### Substitution energy, change in volume per atom and gap between filled and empty levels of cadmium-doped crystals

The table lists substitution energy, change in volume per atom and gap between filled and empty levels for 9 cadmium-doped crystals. All values were calculated at the r2SCAN level with the unnamed code.

| crystal | crystal structure | defect | substitution energy (eV) | change in volume (%) | gap between filled and empty levels (eV) |
|---|---|---|---|---|---|
| InS | Pnnm | Cd-doped, cell of 32 atoms | 1.284 | -2.612 | 0.0 |
| Al4Ga3P7 | R3m | Cd-doped, cell of 42 atoms | 1.715 | 0.980 | 0.0 |
| MgZn3Te4 | Pmm2 | Cd-doped, cell of 32 atoms | 0.048 | 1.348 | 1.9 |
| ZnIn2SnAs4 | I-42m | Cd-doped, cell of 32 atoms | 0.259 | 1.445 | 0.1 |
| Mg3Zn2O5 | I4/mmm | Cd-doped, cell of 50 atoms | 4.131 | 1.741 | 2.7 |
| ZnO | rock salt | Cd-doped, cell of 32 atoms | 1.058 | 2.271 | 1.2 |
| GaAl3N4 | Pm | Cd-doped, cell of 32 atoms | 6.139 | 2.923 | 0.2 |
| Cu3PSe4 | Pmn2_1 | Cd-doped, cell of 32 atoms | 0.135 | 3.056 | 0.0 |
| Cu2AgPS4 | I-42m | Cd-doped, cell of 32 atoms | 1.130 | 3.338 | 0.0 |

The substitution energy does not follow the gap between filled and empty levels in any obvious way. The 4 crystals that contain zinc have a mean gap between filled and empty levels of 1.5 eV. The others average 0.0 eV.

No charged defects are considered. Each energy is for atoms exchanged with the pure elements.